**The maximum gap near the Fermi level and change in volume per atom of point defects in crystals that contain sulfur**

Calculations with PBEsol in the unnamed code give the maximum gap near the Fermi level and change in volume per atom of the 13 point defects in crystals that contain sulfur collected in the table.

```
crystal     crystal structure                                             defect  max. gap near the Fermi level (eV)  change in volume (%)
GeS2                    I-42d                         Te-doped, cell of 48 atoms                                 1.8                  1.62
Na2In3AgS6               C2/m                         Sb-doped, cell of 36 atoms                                 0.4                  2.54
LiScS2                   R-3m                          O-doped, cell of 52 atoms                                 1.4                 -0.69
Zn5Se2S3                  R3m                          I-doped, cell of 30 atoms                                 1.3                  4.68
ZnAlPS                    R3m                         Ga-doped, cell of 64 atoms                                 1.7                  0.10
Cu2AgPS4               Pmn2_1                         Br-doped, cell of 32 atoms                                 0.6                  2.72
ZnS                  wurtzite                         Cr-doped, cell of 36 atoms                                 0.9                  0.23
Zn2Cd5Se6S                R3m                                           6.67% Li                                 0.6                 -1.24
InAg2BiS4              Pmn2_1                                           6.25% Cl                                 0.6                 -0.32
ZnCdHgS3                   Cm                         Se-doped, cell of 36 atoms                                 0.6                  0.74
BeCd5Se3S3               P3m1                         Cl-doped, cell of 48 atoms                                 0.4                  1.18
MgZnCd2S4                  Pm  12.5% Cl, −1.2% biaxial strain in the (001) plane                                 1.2                  3.82
In2S3                    R-3c                          Y-doped, cell of 30 atoms                                 0.7                  1.13
```

Dividing the table into the 3 crystals that contain silver and those that do not gives mean maximum gap near the Fermi level values of 0.5 eV and 1.1 eV respectively. In this table, change in volume per atom and maximum gap near the Fermi level show no clear relation to each other.